Point defects in crystals that contain antimony, calculated defect formation energy and maximum shift of a host atom

For 8 point defects in crystals that contain antimony, the defect formation energy and maximum shift of a host atom were calculated with PBE in the unnamed code and are given in the table.

| crystal | crystal structure | defect | defect formation energy (eV) | max. shift of a host atom (Å) |
|---|---|---|---|---|
| GaBSb2 | P-4m2 | B interstitial, cell of 65 atoms | 1.980 | 0.777 |
| Al3In3Sb2AsP3 | Pmm2 | In-on-Al antisite (next to 3 P and 1 Sb), cell of 48 atoms | 0.471 | 0.169 |
| Mg3SbAs | Pmm2 | Mg interstitial, cell of 31 atoms | 0.650 | 0.259 |
| GeSnSb2Te5 | Cm | Sb vacancy (site 1 of 2), cell of 35 atoms | 1.023 | 0.405 |
| InSb | wurtzite | Sb vacancy, cell of 35 atoms | 2.018 | 0.675 |
| Al2Ga4InSb7 | Cm | Al-on-Sb antisite (site 5 of 7), cell of 28 atoms | 1.606 | 0.158 |
| Ag3Sb | Pmmn | Ag vacancy (site 1 of 2), cell of 31 atoms | 0.038 | 0.079 |
| Al5BiSb4 | I-4m2 | Bi interstitial, cell of 51 atoms | 2.966 | 2.119 |

On the whole, sorting by defect formation energy also sorts by maximum shift of a host atom, with some departures. Compare the Al-on-Sb antisite in Al2Ga4InSb7 with the Mg interstitial in Mg3SbAs: defect formation energy 1.606 eV against 0.650 eV, maximum shift of a host atom 0.158 Å against 0.259 Å. The defect formation energy of the Al-on-Sb antisite in Al2Ga4InSb7 is higher, yet its maximum shift of a host atom is smaller.

All defects here are neutral. Energies are given for atom exchange with the pure elements.